**Density, mean nearest-neighbour distance and minimum direct gap of crystals that contain tin**

Let's look at 9 crystals that contain tin. We use SIESTA with PBEsol+D3 to calculate their density, mean nearest-neighbour distance and minimum direct gap, and the table sums them up. One column is not a calculated result: the mean atomic mass, which we read off the formula.

```
crystal    structure  density (g/cm³)  mean nearest-neighbour distance (Å)  mean atomic mass (u)  minimum direct gap (eV)
SnO2          P6_422             3.72                               1.9631                    50                     1.68
SnO2          rutile             6.70                               2.0792                    50                     0.40
MgSn3O4         I4mm             5.54                               2.0987                    56                     1.61
Cd2SnO4         Pbam             7.61                               2.1473                    58                     0.42
CdSnO2          P4mm             6.74                               2.2258                    66                     1.17
Sn2IF3          Cmcm             5.35                               2.4234                    70                     2.41
SnS2           I-42d             3.97                               2.4329                    61                     1.42
CdAg2SnS4      I-42m             5.11                               2.4559                    72                     0.24
SnS2          P6_3mc             4.62                               2.5896                    61                     1.20
```

When the mean nearest-neighbour distance goes up, the mean atomic mass mostly goes up with it. One exception shows up with SnS2 (P6_3mc) and Sn2IF3: SnS2 (P6_3mc) has the larger mean nearest-neighbour distance (2.5896 Å against 2.4234 Å), and still its mean atomic mass is lower, 61 u against 70 u. The mean nearest-neighbour distance runs from 1.9631 Å for SnO2 (P6_422) up to 2.5896 Å for SnS2 (P6_3mc).